The table lists the phonon-limited resistivity at 300 K, elastic constant C44 and product of resistivity and mean free path of 11 crystals of space group P3m1, which we calculate with PBEsol in the unnamed code. Unlike the other columns, the mean atomic mass comes directly from the formula rather than from the calculations.

| crystal | resistivity from phonons at 300 K (μΩ cm) | mean atomic mass (u) | C44 (GPa) | resistivity × mean free path (×10⁻¹⁶ Ω m²) |
|---|---|---|---|---|
| Al3CuPt | 9 | 67.91 | 73 | 16.1 |
| In3NiCu | 7 | 93.34 | 48 | 15.5 |
| Al3NiAg | 6 | 49.50 | 71 | 15.5 |
| Al3CoNiRu | 9 | 49.94 | 87 | 13.4 |
| TaWMoAs3 | 23 | 114.25 | 177 | 13.2 |
| TaWMoP3 | 18 | 92.28 | 200 | 12.7 |
| TiNbB | 35 | 50.53 | 45 | 12.7 |
| AgPdSnSb | 14 | 113.69 | 34 | 11.7 |
| Hf2TaC2N | 29 | 95.99 | 217 | 11.6 |
| TaWMoN3 | 53 | 83.79 | 134 | 8.3 |
| AgIrRuMo | 15 | 124.28 | 65 | 7.6 |

The data show a broad trend in which the phonon-limited resistivity at 300 K is lower where the product of resistivity and mean free path is larger. TiNbB departs from this trend: its product of resistivity and mean free path is larger than that of AgIrRuMo (12.7 ×10⁻¹⁶ Ω m² against 7.6 ×10⁻¹⁶ Ω m²), yet its phonon-limited resistivity at 300 K is higher (35 μΩ cm against 15 μΩ cm). Crystals that contain aluminium, 3 in number, reach a mean product of resistivity and mean free path of 15.0 ×10⁻¹⁶ Ω m², while the others reach 11.7 ×10⁻¹⁶ Ω m². The product of resistivity and mean free path ranges from 7.6 ×10⁻¹⁶ Ω m² for AgIrRuMo to 16.1 ×10⁻¹⁶ Ω m² for Al3CuPt. Moving one element down its group gives the series TaWMoN3 8.3 ×10⁻¹⁶ Ω m², TaWMoP3 12.7 ×10⁻¹⁶ Ω m², TaWMoAs3 13.2 ×10⁻¹⁶ Ω m², and the product of resistivity and mean free path grows at each step.